Point defects in crystals that contain titanium, with calculated maximum gap near the Fermi level, maximum atomic spin moment and change in volume per atom

For 7 point defects in crystals that contain titanium, the maximum gap near the Fermi level, maximum atomic spin moment and change in volume per atom were calculated with PBEsol, using VASP 6.6.1. The results are given in the following table.

| crystal | crystal structure | defect | max. gap near the Fermi level (eV) | max. spin moment of an atom (μB) | change in volume (%) |
|---|---|---|---|---|---|
| HfTiPb2O6 | R3m | 25% Ag | 2.02 | 0.3 | -2.962 |
| Zr2TiGeO8 | Cm | 12.5% N | 2.17 | 0.5 | 0.483 |
| KLaTi2O6 | P4/mmm | 4.17% N | 1.39 | 0.4 | 0.573 |
| ZrTiPb2O6 | Pmm2 | 16.7% F | 2.37 | 0.8 | 1.941 |
| TiGeO4 | Cmmm | 12.5% N | 0.42 | 0.6 | 2.118 |
| TiSi2O6 | C222 | 16.7% N | 2.68 | 0.5 | 2.399 |
| SrTiO3 | cubic perovskite | 25% Gd | 2.17 | 6.5 | 8.982 |

The data show that a larger maximum atomic spin moment is usually found alongside a larger change in volume per atom. Compared with ZrTiPb2O6 with 16.7% F, TiSi2O6 with 16.7% N has a larger change in volume per atom, 2.399 % against 1.941 %. Its maximum atomic spin moment, however, is smaller: 0.5 μB against 0.8 μB. Of all entries, SrTiO3 with 25% Gd has the largest maximum atomic spin moment (6.5 μB) and HfTiPb2O6 with 25% Ag the smallest (0.3 μB).